The table lists the defect formation energy and gap between filled and empty levels of 10 point defects in crystals that contain cadmium, calculated with PBEsol in GPAW 26.7.0.

```
crystal,crystal structure,defect,defect formation energy (eV),gap between filled and empty levels (eV)
Cd3HgSe4,R3m,"Se vacancy (site 1 of 4), cell of 31 atoms",2.9,0.5
Cd6Se5S,P3m1,"Cd vacancy (site 6 of 6), cell of 35 atoms",3.4,0.0
MgZnCd2O4,P3m1,"O vacancy (next to 1 Cd and 3 Mg), cell of 31 atoms",4.4,0.8
ZnCdSiO4,I2_12_12_1,"O vacancy (site 1 of 2), cell of 27 atoms",4.4,2.1
MgCdCl4,–,"Cd vacancy, sheet, cell of 23 atoms",5.1,1.5
Zn3CdSn2O8,Imm2,"O vacancy (next to 1 Cd, 1 Sn and 2 Zn), cell of 27 atoms",3.3,0.7
Cd6SeS5,P3m1,"Li interstitial, cell of 37 atoms",-0.1,0.0
Zn3CdTe4,P3m1,"Zn vacancy (site 2 of 3), cell of 31 atoms",2.2,0.0
Cd2SeS,P-4m2,"S-on-Se antisite, +3% biaxial strain in the (001) plane, cell of 32 atoms",-0.1,0.6
ZnCdSnO4,Imma,"O vacancy (next to 2 Cd, 1 Sn and 1 Zn), cell of 27 atoms",3.2,0.4
```

Gap between filled and empty levels and defect formation energy tend to rise together: a larger gap between filled and empty levels mostly means a higher defect formation energy. Against this, the S-on-Se antisite in Cd2SeS has a larger gap between filled and empty levels than the Cd vacancy in Cd6Se5S (0.6 eV against 0.0 eV) but a lower defect formation energy (-0.1 eV against 3.4 eV). The gap between filled and empty levels averages 0.2 eV among the 3 crystals that contain sulfur and 0.9 eV among the others.